### Computed substitution energy and change in volume per atom of selected point defects in crystals that contain oxygen

The substitution energy and change in volume per atom of 9 point defects in crystals that contain oxygen are given in the table below. None of these values is measured: each was calculated with PBEsol in the unnamed plane-wave code.

```
crystal,crystal structure,defect,substitution energy (eV),change in volume (%)
SrCu2O3,Cmmm,"Li-doped, cell of 36 atoms",-2.09,-0.33
SrTiO3,I4/mcm,"Y-doped, cell of 40 atoms",-0.49,-0.85
Mg2ZnO3,P2/m,"Li-doped, cell of 48 atoms",0.07,-0.71
MgZn7O8,P3m1,"F-doped, cell of 48 atoms",0.24,1.33
Bi2SeO2,I4/mmm,"Li-doped, cell of 25 atoms",0.36,-0.52
BiVO4,I4_1/amd,"Ti-doped, cell of 36 atoms",0.75,-0.45
La2Ti2O7,Cmc2_1,"Nb-doped, cell of 44 atoms",1.74,0.93
MoO3,P2_1/c,"Y-doped, cell of 32 atoms",2.43,8.28
Ca3SiO,Imma,"P-doped, cell of 30 atoms",6.08,6.97
```

Broadly speaking, the change in volume per atom and the substitution energy rise together, though there are some exceptions. Li-doped SrCu2O3 and Li-doped Mg2ZnO3 are a case where the tendency fails, since Li-doped SrCu2O3 has the larger change in volume per atom (-0.33 % compared with -0.71 %) but a substitution energy that is lower (-2.09 eV compared with 0.07 eV). Likewise, F-doped MgZn7O8 has a larger change in volume per atom than Ti-doped BiVO4 (1.33 % and -0.45 % respectively), but the substitution energy of F-doped MgZn7O8 is lower, with 0.24 eV against 0.75 eV. The substitution energy is highest for P-doped Ca3SiO, at 6.08 eV, and lowest for Li-doped SrCu2O3, at -2.09 eV. In these results the defects are neutral, and the energies correspond to atoms being exchanged with the pure elements.